**Calculated in-plane Young's modulus and mean nearest-neighbour distance of single layers**

This table holds the in-plane Young's modulus and mean nearest-neighbour distance that I calculated for 9 single layers. The calculations were done with PET-MAD-S 1.6 in UPET.

| crystal | in-plane Young's modulus (N/m) | mean nearest-neighbour distance (Å) |
|---|---|---|
| B2PN | 187.80 | 1.556 |
| Si | 79.94 | 2.234 |
| InS | 56.65 | 2.529 |
| GaInTeSe | 52.27 | 2.641 |
| InSe | 50.48 | 2.652 |
| InTe | 41.45 | 2.823 |
| ZnGa2P2I2 | 25.39 | 2.404 |
| CdI2 | 22.81 | 3.006 |
| PbCl2 | 16.76 | 2.918 |

The highest in-plane Young's modulus in the table belongs to B2PN (187.80 N/m), the lowest to PbCl2 (16.76 N/m). Sorting by in-plane Young's modulus shows a tendency: the crystals with a higher in-plane Young's modulus mostly have a smaller mean nearest-neighbour distance. This does not hold for GaInTeSe and ZnGa2P2I2. Although GaInTeSe has the higher in-plane Young's modulus (52.27 N/m against 25.39 N/m), its mean nearest-neighbour distance of 2.641 Å is larger than that of ZnGa2P2I2, 2.404 Å.